For each of 18 films with (100) faces, the following table gives the work function and density of states near the Fermi level as calculated with PBE in GPAW 26.7.0. The geometries used here come from an earlier relaxation with PBEsol.

```
crystal,crystal structure,film,work function (eV),DOS within 0.2 eV of the Fermi level (states/eV per atom)
Si2C(100),Imma,7.7 Å,4.41,0.291
PtSi(100),Pnma,11.1 Å,4.96,0.296
Al2Cu(100),I4/mcm,12.0 Å,4.33,0.357
Mg2Al10Cd3(100),–,"7 Å, Mg at the surface",3.64,0.407
PdIrSi2(100),Pmn2_1,8.7 Å,4.80,0.413
Ti2Ga3Ge3(100),–,"8 Å, Ge at the surface",4.25,0.470
HfSi2(100),Fddd,3.8 Å,3.69,0.514
LaCu2Si2(100),I4/mmm,6.2 Å,3.90,0.534
WSiGe(100),–,"8 Å, Ge at the surface",4.83,0.545
NiPdGe2(100),Pmn2_1,3.5 Å,4.80,0.594
HfTiSi3Ge(100),C2,4.3 Å,4.23,0.612
TiTaSi2(100),Immm,7.1 Å,4.02,0.650
Co2PdRe3B3(100),–,"8 Å, Pd at the surface",5.18,0.663
HfCoNiSi2(100),I-4m2,7.4 Å,4.44,0.755
TiSe(100),Pnma,12.8 Å,4.70,0.944
Ru2AsP(100),Pmn2_1,4.8 Å,4.68,1.010
TiAl3(100),I4/mmm,3.8 Å,4.24,1.061
Pd2Pt3(100),–,"8 Å, Pd at the surface",5.17,1.709
```

Of all entries, Si2C(100) has the lowest density of states near the Fermi level at 0.291 states/eV per atom, whereas Pd2Pt3(100) reaches 1.709 states/eV per atom, the highest density of states near the Fermi level listed. Within this set, the density of states near the Fermi level does not follow the work function in any obvious way. A similar work function does not guarantee a similar density of states near the Fermi level: Co2PdRe3B3(100) and Pd2Pt3(100) have 5.18 eV and 5.17 eV, respectively, but 0.663 states/eV per atom and 1.709 states/eV per atom.